For 14 crystals that contain germanium, band gaps were computed with B3LYP, using VASP 6.6.1, and are collected below. Relaxation of the structures was done separately, with r2SCAN, ahead of these runs. The column for mean atomic mass is fixed by each formula and was not calculated.

| crystal | band gap (eV) | mean atomic mass (u) |
|---|---|---|
| Sc2Ge2O7 (C2/m) | 6.6 | 31.56 |
| Ge3SnSe4 (C2/m) | 0.2 | 81.56 |
| Zn2SiGeAs4 (Pc) | 1.8 | 66.40 |
| Si5Ge (P3m1) | 1.6 | 35.51 |
| SiGe3C4 (P-43m) | 3.2 | 36.75 |
| GeSnO4 (P2/c) | 3.8 | 42.56 |
| ZnCu2GeTe2Se2 (P1) | 1.1 | 84.78 |
| Ge8Se5S3 (C2/m) | 0.3 | 67.00 |
| GeC (zinc blende) | 3.1 | 42.32 |
| Zn2SiGeN4 (Pc) | 4.6 | 35.94 |
| LuGe3H3O6 (R3m) | 3.6 | 37.84 |
| ZnAu2GeTe2Se2 (P1) | 2.2 | 118.14 |
| Si3GeO8 (Pmmm) | 6.4 | 23.74 |
| SiGe5N8 (Pm) | 4.5 | 35.95 |

Crystals with a larger band gap tend to have a lower mean atomic mass, though not in every case. An exception is GeSnO4 against Si5Ge. Its band gap is larger (3.8 eV against 1.6 eV), yet its mean atomic mass is higher (42.56 u against 35.51 u). A further pair goes against the trend as well. Compared with Ge8Se5S3, ZnAu2GeTe2Se2 has the larger band gap, 2.2 eV against 0.3 eV, but its mean atomic mass, at 118.14 u, is higher than the 67.00 u of Ge8Se5S3. Looking down the band gap column, the values run from 0.2 eV for Ge3SnSe4 to 6.6 eV for Sc2Ge2O7. Averaged over the 4 crystals that contain selenium, the band gap is 1.0 eV. The remaining crystals average 3.9 eV.